For 8 crystals that contain aluminium, Fermi velocity and density of states near the Fermi level were calculated with GPAW 26.7.0 at the PBE level, and the results are collected below. Unlike the other columns, the mean atomic mass comes from the formula and not from the calculations.

```
crystal,structure,mean Fermi velocity (×10⁵ m/s),DOS within 0.2 eV of the Fermi level (states/eV per atom),mean atomic mass (u)
TiAl2Mo,Pmmm,3.9,0.57,49
AlFeNiRu,F-43m,2.4,0.80,61
ZnAl2,P-3m1,12.8,0.35,40
AlCuAg,Imm2,10.9,0.23,66
AlNiRuW,F-43m,2.9,0.76,93
AlSn,CsCl type,13.4,0.51,73
AlCu2Pt,Cmmm,6.5,0.38,87
AlSn,C2/m,9.7,0.53,73
```

As a rule, a higher Fermi velocity goes along with a lower density of states near the Fermi level in this table. For AlSn (CsCl type) and AlCuAg, things go the other way: AlSn (CsCl type) leads in Fermi velocity with 13.4 ×10⁵ m/s against 10.9 ×10⁵ m/s, but its density of states near the Fermi level is higher, at 0.51 states/eV per atom compared with 0.23 states/eV per atom. Ranked by Fermi velocity, AlSn (CsCl type) stands at the top with 13.4 ×10⁵ m/s and AlFeNiRu at the bottom with 2.4 ×10⁵ m/s.